**Volume per atom and density across crystals of space group P-6m2**

This entry collects volume per atom and density of 15 crystals of space group P-6m2. We calculated everything with PBE, using VASP. The mean atomic mass doesn't depend on the calculations at all. It follows from the formula.

```
crystal    mean atomic mass (u)  volume per atom (Å³)  density (g/cm³)
MoSi5                     39.40                 14.85             4.41
Rb3Ag                     91.07                 70.31             2.15
AgSn2SeI3                114.99                 47.22             4.04
LaBe2                     52.31                 25.45             3.41
Li3H8                      2.63                 14.65             0.30
Si2P                      29.05                 14.50             3.33
Mg2B3                     16.21                 12.28             2.19
AlRu5                     88.72                 13.84            10.64
ZrZn4N                    61.13                 14.76             6.88
TaHO2                     53.49                 10.34             8.59
Al2H                      18.32                 13.38             2.27
LiSi3N2                   19.87                 13.76             2.40
BeB                        9.91                  7.06             2.33
P3C2                      23.39                 12.30             3.16
RuMo3                     97.23                 15.46            10.44
```

The volume per atom of Rb3Ag is largest in the table at 70.31 Å³, while that of BeB is smallest at 7.06 Å³. Mean atomic mass and volume per atom tend to go up together here: where the mean atomic mass is higher, the volume per atom is mostly larger as well. Compare TaHO2 with Li3H8: mean atomic mass is 53.49 u and 2.63 u, volume per atom is 10.34 Å³ and 14.65 Å³. So TaHO2 has the higher mean atomic mass but the smaller volume per atom.